Crystals with the zinc-blende structure compared by lattice parameter a, band gap and density of states near the Fermi level

We calculated the lattice parameter a, band gap and density of states near the Fermi level for 6 crystals with the zinc-blende structure, using PBE+D3(BJ) in GPAW, and collected the results in the table that follows. Keep in mind that the mean atomic mass is fixed by the formula and isn't calculated.

```
crystal  mean atomic mass (u)  a (Å)  band gap (eV)  DOS within 0.2 eV of the Fermi level (states/eV per atom)
GaBi                   139.35  6.350           0.00                                                       0.10
InS                     73.44  6.222           0.00                                                       0.58
GaSe                    74.35  6.101           0.00                                                       0.75
ScSe                    61.96  5.965           0.00                                                       0.66
GaS                     50.89  5.836           0.00                                                       0.78
MoN                     54.98  4.611           0.00                                                       1.03
```

If you sort by lattice parameter a, the densities of states near the Fermi level tend to drop as you go, so a larger lattice parameter a mostly goes with a lower density of states near the Fermi level. Compare GaSe with ScSe. The lattice parameter a is larger for GaSe (6.101 Å against 5.965 Å), but the density of states near the Fermi level of GaSe is higher (0.75 states/eV per atom against 0.66 states/eV per atom). GaBi comes out with the largest lattice parameter a in the table, 6.350 Å, while MoN has the smallest, 4.611 Å.

Keep in mind that PBE+D3(BJ) usually gives band gaps smaller than those measured.